Point defects in crystals that contain hafnium: calculated distance to the site's neighbours, maximum gap near the Fermi level, change in volume per atom and substitution energy

Calculations with PBE in the unnamed plane-wave code give the distance to the site's neighbours, maximum gap near the Fermi level, change in volume per atom and substitution energy listed below for 8 point defects in crystals that contain hafnium.

| crystal | crystal structure | defect | mean distance to neighbours (Å) | max. gap near the Fermi level (eV) | change in volume (%) | substitution energy (eV) |
|---|---|---|---|---|---|---|
| ZrHfSi2O8 | I-4 | F-doped, cell of 24 atoms | 1.724 | 4.074 | 1.74 | 2.09 |
| HfSi5C6 | Pm | B-doped, cell of 24 atoms | 1.999 | 0.804 | 1.89 | 1.73 |
| HfZnFe2O6 | R3 | N-doped, cell of 40 atoms | 2.034 | 0.432 | −0.24 | 3.70 |
| HfTiO4 | Cm | Nb-doped, cell of 48 atoms | 2.042 | 3.024 | 0.92 | 1.38 |
| HfSiC2 | Cm | Sc-doped, −1.5% biaxial strain in the (11-20) plane, cell of 32 atoms | 2.148 | 1.032 | −0.16 | 0.98 |
| HfSi5N8 | Pm | Ce-doped, cell of 42 atoms | 2.163 | 1.505 | 3.54 | 1.72 |
| HfC | P6_3mc | N-doped, cell of 32 atoms | 2.166 | 0.769 | −0.73 | −2.35 |
| Ba3HfTi2O9 | Pmm2 | Sr-doped, cell of 30 atoms | 2.892 | 2.215 | −1.18 | −0.01 |

Among these crystals, the substitution energy of N-doped HfZnFe2O6 is the highest, at 3.70 eV. That of N-doped HfC is the lowest, at −2.35 eV. The substitution energy broadly runs against the distance to the site's neighbours: where the distance to the site's neighbours is larger, the substitution energy is mostly lower. An exception is found in N-doped HfZnFe2O6 and F-doped ZrHfSi2O8: although the distance to the site's neighbours of N-doped HfZnFe2O6 is larger (2.034 Å against 1.724 Å), its substitution energy is higher than that of F-doped ZrHfSi2O8 (3.70 eV against 2.09 eV). Averaged over the 3 crystals that contain carbon, the substitution energy is 0.12 eV. For the remaining crystals the mean is 1.78 eV. For Ce-doped HfSi5N8 and N-doped HfC, the distance to the site's neighbours is nearly equal (2.163 Å and 2.166 Å), while the substitution energy differs markedly (1.72 eV and −2.35 eV). All defects considered are neutral. Their energies are given for atoms exchanged with the pure elements.